The density and volume per atom of 11 crystals that contain antimony were computed with PBEsol. VASP was used for all runs, and the table shows the results.

| crystal | structure | density (g/cm³) | volume per atom (Å³) |
|---|---|---|---|
| LaIn2SbO6 | P-3m1 | 6.483 | 15.016 |
| InCo2Sb | C2/m | 9.227 | 15.947 |
| Mg14AlSb | P-6m2 | 2.305 | 22.018 |
| Al5In3Sb4P2N2 | Cm | 4.842 | 22.640 |
| AlGaSbP3 | P3m1 | 3.717 | 23.183 |
| Al8Sb3As2P3 | Pm | 3.540 | 24.157 |
| AlSbP2 | P-4m2 | 3.575 | 24.465 |
| Ga2SbAs2P | Imm2 | 4.865 | 25.145 |
| In2SbP | P-4m2 | 5.328 | 29.791 |
| BiSbTe4 | P-6m2 | 7.496 | 31.057 |
| GaIn2BiSb2 | Imm2 | 6.181 | 33.663 |

Of all crystals in the table, InCo2Sb has the highest density and Mg14AlSb the lowest. No clear link between the density and the volume per atom appears in these results. Divide the mean atomic mass by the volume per atom to get the density. If mass is in u and volume in Å³, a factor of 1.6605 gives g/cm³.